This table gives the band gaps of 9 crystals that contain tellurium. The figures were calculated, using r2SCAN within GPAW 26.7.0. The crystal structures had been relaxed beforehand with a different method, PBEsol. The mean atomic mass in the table is not a calculated result. It follows directly from the chemical formula.

\begin{tabular}{lrrr}
\hline
crystal & structure & band gap (eV) & mean atomic mass (u) \\
\hline
CdTe & I-4m2 & 0.0 & 120.00 \\
GaInTe2 & R-3m & 0.0 & 109.94 \\
SnPbTeSe & P2/m & 0.0 & 133.12 \\
MnTe & NiAs type & 0.2 & 91.27 \\
ReTeS & F-43m & 0.3 & 115.29 \\
ZnCd3Te2Se2 & Pm & 0.9 & 101.97 \\
KCuTe & P6\_3/mmc & 1.1 & 76.75 \\
ZnCd2Te3 & I-4m2 & 1.4 & 112.17 \\
BeTe & zinc blende & 2.3 & 68.31 \\
\hline
\end{tabular}

As a general trend, a crystal with a larger band gap tends to have a lower mean atomic mass. The trend does not hold for ZnCd2Te3 and MnTe. Although the band gap of ZnCd2Te3 is larger (1.4 eV against 0.2 eV), its mean atomic mass of 112.17 u is higher than the 91.27 u of MnTe.